Table contents: work function and density of states near the Fermi level of 13 films with (001) faces, from revPBE calculations performed with VASP. Geometries were taken from a preceding PBEsol relaxation.

```
crystal        crystal structure                     film  work function (eV)  DOS within 0.2 eV of the Fermi level (states/eV per atom)
IrO2(001)                   Pa-3                    9.7 Å                5.28                                                      0.752
NiB(001)                       –    9 Å, B at the surface                5.09                                                      0.294
Ni3B2C(001)                    –    9 Å, C at the surface                5.07                                                      0.507
CoPtSiGe(001)               P2_1                   11.0 Å                4.98                                                      0.427
Ni3B2P(001)                    –    9 Å, P at the surface                4.63                                                      0.314
NiGe(001)                   Pnma                    8.6 Å                4.35                                                      0.484
Cu(001)                      fcc                    7.1 Å                4.34                                                      0.315
TiSi2(001)                  Cmcm                    3.6 Å                4.21                                                      0.701
NiSi(001)                   Pnma                    5.5 Å                4.16                                                      0.574
AlNi3B2(001)                   –   9 Å, Al at the surface                3.97                                                      0.431
MgHg2(001)                     –  14 Å, Hg at the surface                3.90                                                      0.384
Mg2Hg3Pb(001)                  –  14 Å, Pb at the surface                3.49                                                      0.339
ZrN(001)               rock salt                   18.2 Å                2.04                                                      0.315
```

The work function of IrO2(001), 5.28 eV, is the maximum of the set. The minimum, 2.04 eV, belongs to ZrN(001). Within this table, density of states near the Fermi level does not follow work function in any evident way. Despite similar work function (5.09 eV for NiB(001), 5.07 eV for Ni3B2C(001)), the density of states near the Fermi level differs markedly: 0.294 states/eV per atom against 0.507 states/eV per atom.